# Table of layer spacing, ionisation energy and band gap for sheets that contain hafnium

The table below lists the layer spacing, ionisation energy and band gap of 8 sheets that contain hafnium, all calculated with rVV10 in the unnamed plane-wave code.

```
crystal	form	layer spacing (Å)	ionisation energy (eV)	band gap (eV)
HfIn2Se3	2 layers	10.6826	4.089	0.300
HfTiGe2Te8	2 layers	8.1139	4.799	0.351
HfSe2	4 layers	6.3292	5.649	0.419
ZrHf2Se4S2	2 layers	6.1238	5.848	0.671
Hf2TiSe4S2	2 layers	6.0695	5.671	0.182
Zr2Hf3SeS9	2 layers	5.9087	6.327	0.976
HfW2O8	3 layers	5.8704	9.046	3.659
HfSn3S8	3 layers	5.8420	6.721	0.642
```

Of all the crystals in the table, HfW2O8 has the largest band gap at 3.659 eV, while Hf2TiSe4S2 has the smallest at 0.182 eV. Crystals with a higher ionisation energy mostly have a larger band gap as well, although the trend is not strict. One exception to this is Hf2TiSe4S2, which has a higher ionisation energy than HfTiGe2Te8 (5.671 eV against 4.799 eV), yet its band gap of 0.182 eV is smaller than the 0.351 eV of HfTiGe2Te8.